# Density of states near the Fermi level and mean nearest-neighbour distance of films that contain niobium

The density of states near the Fermi level and mean nearest-neighbour distance of 8 films that contain niobium are tabulated below. I obtained them from calculations with PBEsol, carried out in Quantum ESPRESSO 7.5.

| crystal | crystal structure | film | DOS within 0.2 eV of the Fermi level (states/eV per atom) | mean nearest-neighbour distance (Å) |
|---|---|---|---|---|
| NbSi2C3(11-20) | P3m1 | 9.4 Å | 0.26 | 1.878 |
| HfNbCN(11-20) | P-6m2 | 5.6 Å | 0.36 | 2.100 |
| ZrHfNbN3(010) | Imm2 | 4.5 Å | 0.46 | 2.189 |
| TiNb2CN2(010) | Imm2 | 4.3 Å | 0.58 | 2.109 |
| Nb2CN(100) | Imm2 | 7.6 Å | 0.73 | 2.089 |
| NbW2Mo(010) | Cmm2 | 9.0 Å | 0.78 | 2.692 |
| Nb3Au2(001) | – | 8 Å, Au at the surface | 1.10 | 2.817 |
| NbPd3(100) | I4/mmm | 3.9 Å | 1.16 | 2.605 |

- Of all entries, Nb3Au2(001) shows the largest mean nearest-neighbour distance (2.817 Å), while NbSi2C3(11-20) shows the smallest mean nearest-neighbour distance (1.878 Å).
- I see a tendency for the density of states near the Fermi level to follow the mean nearest-neighbour distance: where the mean nearest-neighbour distance is larger, the density of states near the Fermi level is mostly higher too.
- An example against the trend: ZrHfNbN3(010) has a larger mean nearest-neighbour distance than Nb2CN(100), 2.189 Å compared with 2.089 Å, and still a lower density of states near the Fermi level, 0.46 states/eV per atom compared with 0.73 states/eV per atom.